# Computed band gap and elastic constant C44 of selected crystals that contain aluminium

Each row of the table is one of 10 crystals that contain aluminium. The columns give the band gap and elastic constant C44. All entries were obtained with PBE in the unnamed plane-wave code.

| crystal | structure | band gap (eV) | C44 (GPa) |
|---|---|---|---|
| Al4AsPS3 | P-6m2 | 0.000 | 2 |
| AlGaAg2Te4 | I-4 | 0.574 | 23 |
| SrAl2GaSi | P-3m1 | 0.000 | 32 |
| Al4P3N | R3m | 0.412 | 42 |
| Al2InCuO4 | P-6m2 | 0.000 | 45 |
| LuScAlBiO6 | R3 | 2.665 | 65 |
| HfAlCu2 | P4mm | 0.000 | 75 |
| Al3GaO6 | R-3 | 4.519 | 79 |
| Y2ScAlO6 | P-6m2 | 3.136 | 97 |
| ScAl3O6 | R3 | 5.135 | 108 |

The highest elastic constant C44 in the table belongs to ScAl3O6, with 108 GPa. The lowest belongs to Al4AsPS3, with 2 GPa. The table shows a tendency. A larger band gap usually comes with a higher elastic constant C44. AlGaAg2Te4 and HfAlCu2 go against this tendency. AlGaAg2Te4 has the larger band gap, 0.574 eV against 0.000 eV. Yet its elastic constant C44 is lower, 23 GPa against 75 GPa. Split the table into the 3 crystals that contain scandium and the others. The mean elastic constant C44 is 90 GPa in the first group. It is 43 GPa in the second.